We calculated the minimum direct gaps of 10 crystals of space group Cm with r2SCAN+rVV10, using VASP, and collect the results here. Structure relaxation had been done separately, with PBE+D3(BJ). Unlike the other columns, the mean atomic mass is taken from the formula rather than calculated.

| crystal | mean atomic mass (u) | minimum direct gap (eV) |
|---|---|---|
| WMoS4 | 68 | 1.720 |
| MoTeS | 85 | 1.119 |
| BeSnS2 | 48 | 2.532 |
| CdSn5O6 | 67 | 1.503 |
| W4Te3Se5 | 126 | 1.112 |
| Ga2InSe2S | 74 | 1.213 |
| Sc2Sb2Te3Se3 | 95 | 0.991 |
| W3MoSe4S4 | 91 | 1.419 |
| Mo2TeS3 | 69 | 1.379 |
| Sn4SeS7 | 65 | 1.417 |

In this table, BeSnS2 has the largest minimum direct gap, at 2.532 eV, and Sc2Sb2Te3Se3 the smallest, at 0.991 eV. Crystals with a larger minimum direct gap mostly have a lower mean atomic mass, though the trend is not strict. One exception is WMoS4, with a minimum direct gap of 1.720 eV and a mean atomic mass of 68 u, compared with Sn4SeS7, with a minimum direct gap of 1.417 eV and a mean atomic mass of 65 u. Its minimum direct gap is larger, but its mean atomic mass is higher. With almost equal minimum direct gap (1.119 eV for MoTeS, 1.112 eV for W4Te3Se5), these two still differ clearly in mean atomic mass: 85 u against 126 u.

These calculations do not settle whether each crystal can be made. A few of them have so far been described only on paper.